This report covers 18 crystals that contain molybdenum. Their volume per atom and density were obtained from MS2 calculations carried out in VASP and are given in the following table. The mean atomic mass is included for reference. It is obtained from the formula and does not depend on the calculations.

```
crystal,volume per atom (Å³),mean atomic mass (u),density (g/cm³)
WMo (P4/nmm),15.5,139.9,14.979
W5MoN6 (P-6m2),10.2,91.6,14.963
IrRu5WMo (Amm2),13.8,122.2,14.684
TaW2MoN4 (Amm2),10.2,87.6,14.223
TaMo (CsCl type),16.4,138.4,13.989
TaMo (P4/nmm),16.5,138.4,13.957
Ru11Mo (Pmm2),13.4,100.6,12.476
TaW2MoP4 (Amm2),14.6,96.1,10.924
NbRu2Mo (P4/mmm),15.1,97.7,10.746
FeMo2 (CdI2 type),14.3,82.6,9.571
NbMo (CsCl type),16.7,94.4,9.391
MoC (WC type),10.3,54.0,8.696
CrMo2N3 (R32),9.4,47.7,8.439
TiMo3N4 (P-6m2),9.9,49.0,8.223
AlMo2N3 (R32),9.6,43.5,7.556
Ta2MoO8 (Cmm2),13.8,53.3,6.388
Ba2MnMoO6 (Fm-3m),13.6,52.2,6.364
MoSnSe4 (I-4),31.2,88.4,4.712
```

A higher mean atomic mass is, for the most part, accompanied by a larger volume per atom. One departure from the trend concerns IrRu5WMo and MoSnSe4. With a mean atomic mass of 122.2 u, IrRu5WMo lies above MoSnSe4 at 88.4 u, but its volume per atom, 13.8 Å³, is smaller than that of MoSnSe4, 31.2 Å³.